### Calculated electron affinity, surface energy and band gap of films with (11-20) faces

For 13 films with (11-20) faces, the electron affinity, surface energy and band gap come from calculations with PBEsol in Quantum ESPRESSO. The table collects them.

```
crystal            crystal structure   film  electron affinity (eV)  surface energy (J/m²)  band gap (eV)
AlGa3AsP3(11-20)                 R3m  3.9 Å                     3.8                   0.68          1.787
AlGa2InSb4(11-20)               P3m1  6.6 Å                     4.5                   0.48          0.466
Ba2HF3(11-20)                    R3m  8.7 Å                     0.8                   0.43          3.290
SiC3(11-20)                      R3m  4.2 Å                     4.2                   1.85          0.492
Cd5Se2S3(11-20)                  R3m  8.4 Å                     4.4                   0.37          1.508
AlGaCu2O4(11-20)               P-3m1  4.4 Å                     3.8                   1.33          0.863
Zn2SeS(11-20)                   P3m1  7.8 Å                     3.6                   0.39          2.419
LiNbO3(11-20)                    R-3  7.8 Å                     3.3                   0.98          3.743
NbSi3C4(11-20)                  P3m1  6.3 Å                     4.2                   2.30          0.292
Sc2O3(11-20)                     R3m  6.8 Å                     2.1                   1.17          3.219
MgZn2CdS4(11-20)                 R3m  3.9 Å                     3.5                   0.40          2.761
MgAlInO4(11-20)                  R3m  6.6 Å                     4.0                   1.27          1.935
LaAlO3(11-20)                   R-3c  5.4 Å                     2.2                   1.31          3.683
```

As a tendency, the electron affinity is smaller in crystals whose band gap is larger. LiNbO3(11-20) and Ba2HF3(11-20) break the tendency. With 3.743 eV, LiNbO3(11-20) has a larger band gap than Ba2HF3(11-20), which has 3.290 eV. Yet the electron affinity of LiNbO3(11-20), 3.3 eV, is larger than that of Ba2HF3(11-20), 0.8 eV.